**Single layers: mean nearest-neighbour distance and minimum direct gap**

The table below lists the mean nearest-neighbour distance and minimum direct gap of 8 single layers, all calculated with PBEsol in VASP.

| crystal | mean nearest-neighbour distance (Å) | minimum direct gap (eV) |
|---|---|---|
| MgCdBr4 | 2.69 | 3.49 |
| ZrHf4Se10 | 2.65 | 0.40 |
| Sc5BiTe7Se2 | 2.80 | 0.48 |
| ScAlO3 | 1.90 | 2.20 |
| SiSn2S6 | 2.39 | 1.41 |
| TiSnSe2S2 | 2.49 | 0.97 |
| ZrTe2I2 | 2.84 | 1.01 |
| Bi3AsTe4SeS | 2.86 | 1.02 |

The mean nearest-neighbour distances range from 1.90 Å for ScAlO3 to 2.86 Å for Bi3AsTe4SeS. Comparing the mean nearest-neighbour distance with the minimum direct gap across the table reveals no consistent pattern.